Sheets that contain selenium compared by effective hole mass and effective electron mass

This table gives the effective hole mass and effective electron mass of 12 sheets that contain selenium. The figures were calculated, using LDA within CP2K.

| crystal | form | hole mass (mₑ) | electron mass (mₑ) |
|---|---|---|---|
| Mo4Te4Se3S | single layer | 4.645 | 1.22 |
| GaSe | 2 layers | 1.978 | 0.13 |
| GaInSe2 | 2 layers | 1.889 | 0.13 |
| Sb2Se3 | 2 layers | 0.684 | 0.19 |
| MoSe2 | single layer | 0.632 | 0.53 |
| Bi2TeSeS | single layer | 0.580 | 0.10 |
| InSbSe3 | single layer | 0.325 | 0.14 |
| BiPTe2Se | single layer | 0.255 | 0.09 |
| In4TeSeS2 | single layer | 0.245 | 0.19 |
| Ga2InTeSe2 | single layer | 0.218 | 0.15 |
| ZrSeS | single layer | 0.185 | 0.38 |
| Sc2TeSeS | single layer | 0.163 | 0.71 |

We find no clear pattern linking the effective hole mass to the effective electron mass in this set. Averaged over the 5 crystals that contain sulfur, the effective electron mass is 0.52 mₑ. For the remaining crystals it is 0.19 mₑ.